Calculated maximum zone-centre phonon frequency without LO shift, minimum optical phonon frequency and volume per atom for crystals that contain sodium

The table lists 13 crystals that contain sodium together with their maximum zone-centre phonon frequency without LO shift, minimum optical phonon frequency and volume per atom, as calculated with SevenNet-l3i5 in SevenNet 0.13.0.

```
crystal              max. phonon at Γ, no LO shift (cm⁻¹)  min. optical phonon at Γ (cm⁻¹)  volume per atom (Å³)
NaLiBi2O6 (R3)                                        592                               83                  14.1
Na3P (P6_3/mmc)                                       222                               80                  23.5
Na3As (P6_3/mmc)                                      192                               58                  25.4
NaLiS2 (P6_3/mmc)                                     373                               43                  19.5
NaAu2 (cubic Laves)                                   186                               41                  21.0
Cs2NaBiF6 (Fm-3m)                                     431                               38                  20.2
Na2TaZnO4 (P-6m2)                                     806                               37                  14.4
NaLiSe2 (P3m1)                                        263                              -31                  23.0
Na2Nb2S3O3 (R3)                                       708                              -44                  16.9
Na2Ta2S3O3 (R3)                                       718                              -55                  16.7
NaAuSe (Cmme)                                         258                              -82                  33.5
Na2AlGaO4 (P-3m1)                                     670                             -154                  12.1
BaNaLaTeO6 (F-43m)                                    730                             -208                  14.2
```

Where the maximum zone-centre phonon frequency without LO shift is higher, the volume per atom is usually smaller. The trend does not hold for Na2TaZnO4 compared with Na2AlGaO4. With 806 cm⁻¹ against 670 cm⁻¹, Na2TaZnO4 has the higher maximum zone-centre phonon frequency without LO shift, but its volume per atom of 14.4 Å³ is larger than that of Na2AlGaO4, which is 12.1 Å³. Splitting the table, we find a mean maximum zone-centre phonon frequency without LO shift of 704 cm⁻¹ for the 6 crystals that contain oxygen and 275 cm⁻¹ for the others. Na2TaZnO4 comes out on top for maximum zone-centre phonon frequency without LO shift with 806 cm⁻¹, while NaAu2 sits at the bottom with 186 cm⁻¹. In the table above, a negative frequency stands for an imaginary one. Any imaginary frequency means the structure is not stable in this form.